Runs in VASP with PBEsol gave the maximum atomic spin moment and defect formation energy of the 9 oxygen interstitials listed in the table.

```
crystal,crystal structure,defect,max. spin moment of an atom (μB),defect formation energy (eV)
GaAgO2,R-3m,"O interstitial, cell of 29 atoms",0.561,1.99
CeAs,rock salt,"O interstitial, cell of 33 atoms",0.493,-3.47
BaMnO3,cubic perovskite,"O interstitial, cell of 41 atoms",2.448,2.29
VO2,P4_2/mnm,"O interstitial, cell of 25 atoms",1.113,2.37
CdNiO2,R-3m,"O interstitial, cell of 33 atoms",1.467,1.50
K2TaNbO6,P4/mmm,"O interstitial, cell of 31 atoms",1.144,4.55
MgNiO2,R-3m,"O interstitial, cell of 29 atoms",1.522,2.06
FeNi,P4/mmm,"O interstitial, cell of 33 atoms",2.572,0.29
La2CoCuO6,R-3,"O interstitial, cell of 41 atoms",0.949,1.67
```

The maximum atomic spin moment was largest for the O interstitial in FeNi (2.572 μB) and smallest for the O interstitial in CeAs (0.493 μB). No clear relation between the defect formation energy and the maximum atomic spin moment was seen in this table. For the 3 crystals that contain nickel, the mean maximum atomic spin moment came to 1.854 μB. For the remaining crystals it came to 1.118 μB.

Neutral defects only. Energies are for atoms exchanged with the pure elements.